Table of density, shortest interatomic distance and volume per atom for crystals of two elements

This table lists the density, shortest interatomic distance and volume per atom of 12 crystals of two elements, which I calculated with PBEsol in the unnamed plane-wave code. The mean atomic mass follows from the chemical formula alone, so it is not a computed result.

| crystal | mean atomic mass (u) | density (g/cm³) | shortest distance (Å) | volume per atom (Å³) |
|---|---|---|---|---|
| SnSb (rock salt) | 120.2 | 7.1 | 3.04 | 28.2 |
| La3Se4 (I-43d) | 104.7 | 6.8 | 3.04 | 25.6 |
| Bi2Pt (Pa-3) | 204.3 | 13.4 | 2.78 | 25.3 |
| CaSi2 (R-3m) | 32.1 | 2.5 | 2.36 | 21.3 |
| Ga3Co (P4_2/mnm) | 67.0 | 7.4 | 2.34 | 15.1 |
| Mo3Ir (Pm-3n) | 120.0 | 13.2 | 2.47 | 15.1 |
| Al3Ni (Pnma) | 34.9 | 4.0 | 2.43 | 14.4 |
| ZrCu5 (F-43m) | 68.2 | 8.7 | 2.38 | 13.0 |
| TiO2 (rutile) | 26.6 | 4.3 | 1.94 | 10.3 |
| GeO2 (rutile) | 34.9 | 6.1 | 1.88 | 9.4 |
| Co2C (Pnnm) | 43.3 | 8.2 | 1.88 | 8.8 |
| Cr3C2 (Cmcm) | 36.0 | 6.9 | 1.93 | 8.7 |

The volume per atom is largest for SnSb, at 28.2 Å³, and smallest for Cr3C2, at 8.7 Å³. Crystals with a larger volume per atom mostly have a larger shortest interatomic distance as well. Compare CaSi2 with Al3Ni. With 21.3 Å³ against 14.4 Å³, CaSi2 has a larger volume per atom, yet its shortest interatomic distance of 2.36 Å is smaller than the 2.43 Å of Al3Ni.